The ionisation energy and minimum direct gap of films that contain chlorine

For 8 films that contain chlorine, the ionisation energy and minimum direct gap were calculated with HSE06@PBE using GPAW, and the results are gathered in the following table. The crystal structures used in these calculations had previously been relaxed with r2SCAN.

| crystal | crystal structure | film | ionisation energy (eV) | minimum direct gap (eV) |
|---|---|---|---|---|
| SrCl2(100) | Pnnm | 9.9 Å | 8.5 | 6.37 |
| Cs2SnCl6(110) | Fm-3m | 11.0 Å | 8.1 | 4.07 |
| BaCl2(010) | Pnma | 7.0 Å | 8.0 | 6.42 |
| PbCl2(010) | Pnma | 9.0 Å | 7.8 | 4.54 |
| KClO3(11-20) | R3m | 5.7 Å | 7.7 | 7.13 |
| K5Br2Cl3(100) | C2/m | 19.9 Å | 7.3 | 5.12 |
| KCl(110) | rock salt | 6.6 Å | 6.7 | 5.37 |
| Rb2ICl(110) | P4/mmm | 5.8 Å | 6.1 | 4.66 |

No clear relation between the minimum direct gap and the ionisation energy emerges from these results. Within this set, SrCl2(100) has the highest ionisation energy, at 8.5 eV, whereas Rb2ICl(110) has the lowest ionisation energy, at 6.1 eV.